**Transverse speed of sound, longitudinal speed of sound and shear modulus of crystals of space group Cmmm**

The table that follows gathers 11 crystals of space group Cmmm together with their transverse speed of sound, longitudinal speed of sound and shear modulus. The values are not measured but calculated, with PBEsol as implemented in VASP 6.6.1.

| crystal | transverse speed of sound (km/s) | longitudinal speed of sound (km/s) | shear modulus (GPa) |
|---|---|---|---|
| In3Ni2Au | 2.13 | 4.163 | 44.8 |
| In3Ni2Ag | 2.23 | 4.316 | 42.7 |
| In3Ni2Cu | 2.35 | 4.514 | 46.9 |
| In3CoNi2 | 2.63 | 4.835 | 59.5 |
| Mg5ZnSe6 | 3.10 | 5.247 | 44.1 |
| VMo | 3.10 | 6.386 | 83.3 |
| MgMnF4 | 3.18 | 6.398 | 36.3 |
| Hf2SiGeO8 | 4.04 | 7.298 | 126.0 |
| Al4RuOs | 4.16 | 6.837 | 139.1 |
| W3MoSi8 | 4.68 | 7.389 | 197.6 |
| Si3SnO8 | 5.59 | 9.612 | 161.4 |

Of the crystals in the table, Si3SnO8 has the highest longitudinal speed of sound, 9.612 km/s, and In3Ni2Au the lowest, 4.163 km/s. Looking down the table, I see that the crystals with a higher transverse speed of sound mostly show a higher longitudinal speed of sound too. A counterexample: Al4RuOs (transverse speed of sound 4.16 km/s, longitudinal speed of sound 6.837 km/s) and Hf2SiGeO8 (transverse speed of sound 4.04 km/s, longitudinal speed of sound 7.298 km/s). The transverse speed of sound of Al4RuOs is higher, yet its longitudinal speed of sound is lower. A steady fall of the longitudinal speed of sound appears in the series In3Ni2Cu 4.514 km/s, In3Ni2Ag 4.316 km/s, In3Ni2Au 4.163 km/s, in which only one element changes, moving down a group. If I take only the 3 crystals that contain silicon, the mean longitudinal speed of sound comes to 8.100 km/s. The remaining crystals give a mean of 5.337 km/s.